Listed below are the density and volume per atom of 14 crystals that contain selenium, as calculated with PBEsol in VASP 6.6.1.

```
crystal              density (g/cm³)  volume per atom (Å³)
Pb3TeSe2 (P-3m1)                8.37                30.002
Si2Se3S (C2)                    3.67                24.527
Sn3TeSe3S2 (R3)                 5.57                25.997
Cd3HgSe4 (Cm)                   6.23                28.455
Cd3Te2Se (C2/m)                 7.29                25.486
HfTi3Se8 (P-43m)                6.26                21.089
Cu4TeSe5 (I4/m)                 7.16                18.022
Sn3TeSeS (I4mm)                 6.01                27.383
ZnGa2Se2S2 (C2)                 4.61                21.957
ScZn2Se3F (P-6m2)               5.97                17.157
TiCu4GeSe3S3 (Cm)               5.07                19.304
MgCd3Se2S2 (Cm)                 4.68                25.900
PbSeO (P2_13)                   8.65                19.331
CdCu2SnSe2S2 (Fmm2)             5.39                22.354
```

PbSeO has the highest density of all entries (8.65 g/cm³), while Si2Se3S has the lowest (3.67 g/cm³). Knowing the volume per atom of a crystal here does not tell you much about its density. The density follows from two numbers: the mean atomic mass in u and the volume per atom in Å³. Their ratio, times 1.6605, gives the density in g/cm³. Compare TiCu4GeSe3S3 and PbSeO: with a volume per atom of 19.304 Å³ and 19.331 Å³, they are very close, yet the density is 5.07 g/cm³ for one and 8.65 g/cm³ for the other.